For 16 crystals of space group P-6m2 that contain tellurium, the table gives the density of states near the Fermi level and volume per atom. The values come from calculations with rev-vdW-DF2, carried out in VASP.

| crystal | DOS within 0.2 eV of the Fermi level (states/eV per atom) | volume per atom (Å³) |
|---|---|---|
| SnTeS | 0.46 | 26.099 |
| ZrWTe4 | 0.35 | 27.613 |
| PtTeSe | 0.54 | 23.182 |
| TiTaTe2Se2 | 0.78 | 24.431 |
| VMnTe4 | 0.66 | 24.985 |
| ZrTaTe2Se2 | 0.83 | 25.595 |
| TiWTe4 | 0.35 | 26.181 |
| NbTeS | 1.20 | 22.488 |
| TaMoTe4 | 0.56 | 26.072 |
| HfWTe4 | 0.30 | 27.537 |
| ReTeSe | 0.97 | 22.790 |
| ZrMoTe4 | 0.35 | 27.532 |
| ZrMoTe2S2 | 0.58 | 22.313 |
| CrMoTe4 | 0.41 | 25.405 |
| PtMoTe2Se2 | 0.38 | 22.930 |
| VCoTe4 | 0.66 | 24.169 |

At 27.613 Å³, the volume per atom of ZrWTe4 is the largest in the table. At the other end stands ZrMoTe2S2, with 22.313 Å³. On the whole, the crystals with the larger volume per atom are those with the lower density of states near the Fermi level. Compare ZrTaTe2Se2 with PtMoTe2Se2. The volume per atom is 25.595 Å³ for ZrTaTe2Se2 and 22.930 Å³ for PtMoTe2Se2. The density of states near the Fermi level, however, is 0.83 states/eV per atom for ZrTaTe2Se2 and 0.38 states/eV per atom for PtMoTe2Se2, so it is higher for ZrTaTe2Se2.